Crystals of space group C2 and their maximum atomic spin moments

VASP calculations with PBEsol supplied the maximum atomic spin moments of the 6 crystals of space group C2 tabulated below. Structural relaxation preceded these calculations and was done with PBE. Unlike the other columns, the mean atomic mass requires no calculation beyond the formula.

| crystal | mean atomic mass (u) | max. spin moment of an atom (μB) |
|---|---|---|
| K4IrRuO6 | 45.5 | 0.855 |
| Co3RuN | 58.4 | 1.501 |
| Na4IrRuO6 | 40.1 | 1.507 |
| Li4IrRuO6 | 34.8 | 1.609 |
| CoNiCuRh | 71.0 | 1.866 |
| Fe3RuN | 56.5 | 2.460 |

The maximum atomic spin moment ranges from 0.855 μB for K4IrRuO6 to 2.460 μB for Fe3RuN. Sorting the table by maximum atomic spin moment does not bring the mean atomic masses into any clear order. Similar maximum atomic spin moment does not imply similar mean atomic mass: Co3RuN (1.501 μB, 58.4 u) and Na4IrRuO6 (1.507 μB, 40.1 u) show this. Down one group of the periodic table, with only one element changed, the maximum atomic spin moment falls at each step: Li4IrRuO6 1.609 μB, Na4IrRuO6 1.507 μB, K4IrRuO6 0.855 μB.